# Table of formation energy and volume per atom for crystals that contain cadmium

The table below lists 14 crystals that contain cadmium with their formation energy and volume per atom, all calculated with SevenNet-l3i5+D3(BJ) in SevenNet.

```
crystal          structure  formation energy (eV/atom)  volume per atom (Å³)
CdI2             CdI2 type                       −0.86                 35.39
MgCd2HgTe4              Cm                       −0.40                 34.50
Cd2BrCl3              Fmm2                       −1.08                 29.80
CdBr2                P-3m1                       −1.07                 29.07
Cd3Hg3Se5S            P3m1                       −0.37                 28.61
CdAu2GeSe4           I-42m                       −0.11                 26.36
CdS            zinc blende                       −0.68                 25.24
Mg3Zn2CdSe3S3         P31m                       −1.05                 23.49
CdS              rock salt                       −0.63                 20.03
CdSnO2              P2_1/m                       −1.14                 16.65
MgCd3O4              P-43m                       −1.42                 15.44
Al6Cd4SO12           I-43m                       −2.35                 15.26
ScInCdO4               R3m                       −2.11                 13.96
Mg2CdO3             P2_1/m                       −2.20                 10.67
```

The volume per atom and the formation energy mostly move together here. A crystal with a larger volume per atom usually also has a higher formation energy. One exception is CdI2 compared with CdAu2GeSe4: CdI2 has the larger volume per atom of the two (35.39 Å³ against 26.36 Å³), yet its formation energy is lower (−0.86 eV/atom against −0.11 eV/atom). The mean formation energy is −1.84 eV/atom for the group of 5 crystals that contain oxygen, against −0.69 eV/atom outside that group. The highest formation energy in the table belongs to CdAu2GeSe4 (−0.11 eV/atom), and the lowest to Al6Cd4SO12 (−2.35 eV/atom). For MgCd3O4 the volume per atom is 15.44 Å³ and for Al6Cd4SO12 it is 15.26 Å³, which is nearly the same. The formation energies differ clearly, though, at −1.42 eV/atom and −2.35 eV/atom.

These results do not tell us which of the crystals can be made. Some of them exist only on paper.